The values in the table were not taken from experiment but calculated with r2SCAN in VASP 6.6.1: they gave the effective electron mass, effective hole mass and band gap of 6 crystals of space group P4/mmm. The structures used here had first been relaxed with a different method, PBE. Only the mean atomic mass was independent of the calculations, being fixed by the formula of each crystal.

```
crystal    mean atomic mass (u)  electron mass (mₑ)  hole mass (mₑ)  band gap (eV)
LaLuGa2O6                    55                0.57           0.888           3.62
SrHfAl2O6                    42                0.62           0.874           2.50
BaZrAl2O6                    38                0.65           0.859           2.03
LaLuAl2O6                    46                0.52           0.838           3.70
CsPbBr2Cl                   107                0.24           0.199           2.07
ZrPbSeO2                     82                0.16           0.189           1.37
```

- On the whole, the mean atomic mass was lower where the effective electron mass was larger.
- This did not hold for LaLuGa2O6 and LaLuAl2O6. Although the effective electron mass was larger for LaLuGa2O6 (0.57 mₑ) than for LaLuAl2O6 (0.52 mₑ), the mean atomic mass of LaLuGa2O6 (55 u) was higher than that of LaLuAl2O6 (46 u).
- Averaged over the 3 crystals that contain aluminium, the effective electron mass was 0.60 mₑ. The remaining crystals averaged 0.32 mₑ.
- Of all entries, BaZrAl2O6 had the largest effective electron mass (0.65 mₑ) and ZrPbSeO2 the smallest effective electron mass (0.16 mₑ).

It should be kept in mind that calculations like these do not show whether all of these crystals can be made. Some exist only on paper.